For 7 crystals of space group Cm that contain arsenic, mean nearest-neighbour distance and band gap were calculated with PBEsol using VASP 6.6.1. The results are listed below.

```
crystal      mean nearest-neighbour distance (Å)  band gap (eV)
GaSbAs2                                   2.5381          0.000
Ga3In2SbAs4                               2.5035          0.000
Ga6AsP5                                   2.3596          1.361
AlB2SbAsP                                 2.1410          0.158
InB5As6                                   2.1116          0.550
Al3Ga3As2N4                               2.0161          1.681
YAs3O8                                    1.8741          1.256
```

Crystals with a larger mean nearest-neighbour distance mostly have a smaller band gap. Ga6AsP5 and InB5As6 do not fit this pattern. Mean nearest-neighbour distance is larger for Ga6AsP5 (2.3596 Å against 2.1116 Å), while its band gap is larger (1.361 eV against 0.550 eV). The 3 crystals that contain antimony have a mean band gap of 0.053 eV. The others average 1.212 eV. Whether each of these crystals can actually be made is not settled by calculations of this kind. Some of them exist only on paper.